## Table: formation energy and effective hole mass for crystals that contain magnesium

Below are calculated formation energy and effective hole mass for 9 crystals that contain magnesium. The method throughout is PBE, and the code is GPAW 26.7.0.

\begin{tabular}{lrrr}
\hline
crystal & structure & formation energy (eV/atom) & hole mass (mₑ) \\
\hline
Mg4SiGeO8 & P3m1 & -2.482 & 3.5 \\
Mg2ZnCdO4 & Pm & -1.893 & 0.9 \\
Mg2Zn3CdO6 & C2 & -1.731 & 0.7 \\
CsRbMg2I6 & P-6m2 & -1.389 & 1.1 \\
Mg6Te3Se2S & Cm & -1.069 & 0.6 \\
Mg3HgSe2S2 & P3m1 & -1.029 & 0.4 \\
MgGa2Se4 & I-42m & -0.782 & 0.7 \\
MgZnCd2Te3Se & Pmm2 & -0.611 & 0.3 \\
MgZnCd2Te3Se & Pm & -0.611 & 0.2 \\
\hline
\end{tabular}

Where the effective hole mass is larger, the formation energy is usually lower. An exception to watch for is MgGa2Se4. Its effective hole mass of 0.7 mₑ is above the 0.6 mₑ of Mg6Te3Se2S, and still its formation energy (-0.782 eV/atom) is higher than that of Mg6Te3Se2S (-1.069 eV/atom).